The table lists 9 crystals that contain phosphorus with their formation energy, band gap and effective electron mass. All values were calculated with r2SCAN+D4 in the unnamed code.

| crystal | structure | formation energy (eV/atom) | band gap (eV) | electron mass (mₑ) |
|---|---|---|---|---|
| B3P2N | Cmc2_1 | −0.476 | 1.859 | 0.36 |
| Al2In3P5 | I-4m2 | −0.496 | 1.661 | 0.25 |
| Al3In2As3P2 | R3m | −0.510 | 1.247 | 0.36 |
| Ga2In5P7 | R3m | −0.378 | 0.999 | 0.18 |
| B6P5N | P31m | −0.448 | 0.989 | 0.32 |
| Al4SbAs2P | R3m | −0.503 | 0.717 | 0.33 |
| Al5Ga3As4P4 | Cm | −0.343 | 0.698 | 0.24 |
| Al3GaAs2P2 | P-1 | −0.343 | 0.641 | 0.26 |
| In2AsP | I-42d | −0.369 | 0.601 | 0.04 |

The formation energy mostly falls as the effective electron mass rises. Crystals with a larger effective electron mass usually show a lower formation energy. Al3GaAs2P2 and Ga2In5P7 go against this tendency. Al3GaAs2P2 has the larger effective electron mass of the two (0.26 mₑ against 0.18 mₑ). Yet its formation energy is higher (−0.343 eV/atom against −0.378 eV/atom). The mean effective electron mass is 0.21 mₑ for the 4 crystals that contain indium. It is 0.30 mₑ for the remaining crystals.